The table lists the lattice parameter a, formation energy and minimum optical phonon frequency of 16 crystals of space group Pmm2 that contain sulfur, calculated with PET-MAD-S 1.6 in UPET.

```
crystal,a (Å),formation energy (eV/atom),min. optical phonon at Γ (cm⁻¹)
CaZr2PbS6,4.895,-1.574,19.29
Pb4Te2SeS,4.453,-0.583,-84.93
Zn3CdTe3S,4.246,-0.636,41.02
MgCdHg2S4,4.155,-0.734,23.39
ZnPbSeS,4.105,-0.588,43.09
ScCuSeS,4.039,-1.260,56.98
Zn4TeSe2S,4.036,-0.817,60.37
ZnCdSeS,4.028,-0.850,62.84
ZnGeSeS,3.877,-0.405,-87.64
GaCuSeS,3.778,-0.643,74.00
BeCdSeS,3.769,-0.866,86.31
AlCuSeS,3.752,-0.859,84.39
Zn3Cd3SeS5,3.711,-0.681,-118.77
CaGeCS,3.391,-0.193,88.12
MgGeCS,3.357,-0.157,146.00
ZrWS2,3.307,-0.873,95.95
```

A larger lattice parameter a generally goes with a lower minimum optical phonon frequency. Compare ScCuSeS with Zn3Cd3SeS5: the lattice parameter a is 4.039 Å and 3.711 Å, so ScCuSeS has the larger lattice parameter a. The minimum optical phonon frequency of ScCuSeS (56.98 cm⁻¹) is nevertheless higher than that of Zn3Cd3SeS5 (−118.77 cm⁻¹). Another counterexample: the lattice parameter a is larger for Zn3CdTe3S (4.246 Å) than for ZnGeSeS (3.877 Å), whereas the minimum optical phonon frequency is higher for Zn3CdTe3S (41.02 cm⁻¹) than for ZnGeSeS (−87.64 cm⁻¹).

The table reports imaginary frequencies as negative values. A structure with at least one of them is not stable in the form shown.